### Mean nearest-neighbour distance, shear modulus and Debye temperature of crystals of space group C2/m

Listed below are the mean nearest-neighbour distance, shear modulus and Debye temperature of 11 crystals of space group C2/m, as calculated with PET-OMat-S in UPET.

| crystal | mean nearest-neighbour distance (Å) | shear modulus (GPa) | elastic Debye temperature (K) |
|---|---|---|---|
| GeSn4PbTe6 | 3.128 | 21.32 | 187.97 |
| Ge5TeSe4 | 2.800 | 31.41 | 270.57 |
| Mg6TeSe5 | 2.728 | 37.88 | 352.64 |
| Ti3TaMn4 | 2.584 | 65.25 | 392.16 |
| Ga4Ni3 | 2.432 | 31.54 | 280.91 |
| Ta3VC4 | 2.181 | 174.68 | 562.69 |
| TaMo3N2 | 2.121 | 108.35 | 450.96 |
| TiTaV2C4 | 2.101 | 176.71 | 724.85 |
| VCrB2 | 1.978 | 219.91 | 969.59 |
| HfV3O8 | 1.940 | 107.81 | 643.47 |
| CrFeB8 | 1.783 | 214.10 | 1178.61 |

Across the table, a lower Debye temperature is mostly found in crystals whose mean nearest-neighbour distance is larger. One exception is Mg6TeSe5: its mean nearest-neighbour distance is larger than that of Ga4Ni3 (2.728 Å against 2.432 Å), yet its Debye temperature is higher, at 352.64 K against 280.91 K. At the top end of the mean nearest-neighbour distance range stands GeSn4PbTe6 with 3.128 Å. The bottom end is CrFeB8 with 1.783 Å.